Listed below are the formation energy, mean nearest-neighbour distance and density of 11 crystals of space group Cmcm, as calculated with PBEsol in VASP. The mean atomic mass in the table is not a calculated result. It follows directly from the formula.

```
crystal    formation energy (eV/atom)  mean atomic mass (u)  mean nearest-neighbour distance (Å)  density (g/cm³)
AgH2ClO                       -0.7724                  32.3                                 1.50            4.061
MgSb2O5                       -1.6729                  43.5                                 2.05            5.151
NaSbO3                        -1.6455                  38.5                                 2.07            5.522
WS3                           -0.0368                  70.0                                 2.20            4.527
V3AsP2                        -0.7762                  48.3                                 2.38            5.944
BaCdSO                        -1.6541                  74.4                                 2.43            5.876
EuRh2SiAs                     -1.0051                  92.2                                 2.52            9.010
Li2La2Si3                     -0.6536                  53.7                                 2.69            4.397
InAs                          -0.0570                  94.9                                 2.70            6.785
K2AuAs                        -0.4823                  87.5                                 2.92            5.044
NaMg2                          0.0938                  23.9                                 3.18            1.557
```

Of all crystals here, NaMg2 comes out with the lowest density, 1.557 g/cm³. At the other end is EuRh2SiAs, with 9.010 g/cm³. Crystals with a higher density mostly have a higher mean atomic mass as well. An exception: V3AsP2 has a density of 5.944 g/cm³ and K2AuAs one of 5.044 g/cm³, so the density of V3AsP2 is higher. Even so, the mean atomic mass of V3AsP2 (48.3 u) is lower than that of K2AuAs (87.5 u). More room per atom makes K2AuAs the less dense of the two. Its volume per atom is 28.8 Å³, while that of V3AsP2 is 13.5 Å³, and this more than offsets the heavier atoms of K2AuAs. Averaged over the 4 crystals that contain arsenic, the density is 6.696 g/cm³. For the remaining crystals the mean is 4.442 g/cm³.